For this exercise we took 8 crystals that contain hafnium and calculated their effective hole mass and band gap with PBE, using CP2K. The results are in the table. Before these calculations, the crystal structures had been relaxed with PBE+D3(BJ). The mean atomic mass depended only on the formula, so it was not part of the calculated results.

\begin{tabular}{lrrr}
\hline
crystal & hole mass (mₑ) & mean atomic mass (u) & band gap (eV) \\
\hline
Hf2BrN2Cl (R3m) & 1.1 & 83.39 & 2.024 \\
ZrHfI8 (P2) & 0.7 & 128.49 & 1.786 \\
HfTiI8 (C2) & 0.6 & 124.16 & 0.984 \\
ZrHf3S8 (P2/m) & 0.7 & 73.60 & 0.808 \\
ZrHfS4 (C2/m) & 0.7 & 66.33 & 0.758 \\
HfSeS (P3m1) & 0.3 & 96.51 & 0.617 \\
Hf3TiS8 (P2/m) & 0.6 & 69.98 & 0.381 \\
Hf3Sn3TeSe5S6 (P31m) & 0.3 & 89.25 & 0.300 \\
\hline
\end{tabular}

As a rule, a larger effective hole mass went along with a larger band gap in this table. The rule was a tendency, and it had exceptions. Not all crystals followed this. Compared with HfTiI8, ZrHfS4 had a larger effective hole mass, 0.7 mₑ against 0.6 mₑ, and still a smaller band gap, 0.758 eV against 0.984 eV. The band gap was largest for Hf2BrN2Cl at 2.024 eV and smallest for Hf3Sn3TeSe5S6 at 0.300 eV.